We calculated the minimum direct gaps of 11 crystals of two elements. The method was LDA, and the program was FLEUR. We did not relax the structures again. They had been relaxed with PBE before. The calculations do not give the mean atomic mass. We obtain it from the formula.

| crystal | structure | minimum direct gap (eV) | mean atomic mass (u) |
|---|---|---|---|
| SiC | wurtzite | 3.85 | 20.05 |
| SiC | R-3m | 1.80 | 20.05 |
| Al4C3 | R-3m | 2.01 | 20.57 |
| AlF3 | ReO3 type | 7.97 | 20.99 |
| SnC7 | P-43m | 1.45 | 25.35 |
| TiO2 | P4_2/mnm | 1.76 | 26.62 |
| ZrO2 | Pca2_1 | 3.91 | 41.07 |
| SnO2 | Pbcn | 0.84 | 50.24 |
| SiGe | R-3m | 0.24 | 50.36 |
| K3Sb | P6_3/mmc | 0.28 | 59.76 |
| SnS | Pnma | 1.03 | 75.38 |

Of all crystals here, AlF3 has the largest minimum direct gap. Its value is 7.97 eV. The smallest minimum direct gap belongs to SiGe, with 0.24 eV. As a rule, the mean atomic mass is lower where the minimum direct gap is larger. The rule does not always hold. SiC (R-3m) and ZrO2 are a counterexample. With 3.91 eV against 1.80 eV, ZrO2 has the larger minimum direct gap. But its mean atomic mass is higher: 41.07 u, against 20.05 u for SiC (R-3m).